**Data on crystals that contain lithium: volume per atom and density**

For 16 crystals that contain lithium, the volume per atom and density given here were obtained from PBE calculations carried out with VASP 6.6.1. The mean atomic mass listed in the table is not a result of the calculations but follows directly from the chemical formula.

| crystal | structure | volume per atom (Å³) | mean atomic mass (u) | density (g/cm³) |
|---|---|---|---|---|
| Li3S2 | P4/mmm | 24.7 | 17 | 1.1 |
| SrLi6 | P-3m1 | 26.9 | 18 | 1.1 |
| Li2P | Pnnm | 17.0 | 15 | 1.5 |
| Na3LiB5 | P-62m | 13.0 | 14 | 1.8 |
| LiSc2 | R-3m | 22.8 | 32 | 2.3 |
| Li4ZrO3 | F-43m | 14.4 | 21 | 2.4 |
| Li5Ru2 | P6/mmm | 18.5 | 34 | 3.0 |
| LiSnF3 | P4/mmm | 19.9 | 37 | 3.0 |
| Li2ZnO2 | Pn-3m | 10.3 | 22 | 3.6 |
| Li2Sn | I4_1/amd | 19.2 | 44 | 3.8 |
| LiMg2Sn2 | C2/m | 25.0 | 59 | 3.9 |
| Li3Ta | P6_3/mmc | 15.8 | 50 | 5.3 |
| Li3CuAu2 | P3m1 | 16.1 | 80 | 8.2 |
| LiTaO2 | P4/nmm | 9.9 | 55 | 9.2 |
| LiTa3O4 | Cmmm | 12.3 | 77 | 10.3 |
| LiOs2 | P6_3/mmc | 15.0 | 129 | 14.3 |

A mean density of 8.3 g/cm³ is found for the 3 crystals that contain tantalum, against 3.8 g/cm³ for all other entries. In general, a higher mean atomic mass goes along with a higher density in this set. The tendency does not hold for every pair. SrLi6 has the higher mean atomic mass (18 u against 14 u for Na3LiB5), yet its density of 1.1 g/cm³ is lower than that of Na3LiB5, at 1.8 g/cm³. With a volume per atom of 26.9 Å³, against 13.0 Å³ for Na3LiB5, SrLi6 ends up less dense even though its atoms are heavier. Density equals mean atomic mass divided by volume per atom, and here the volume wins.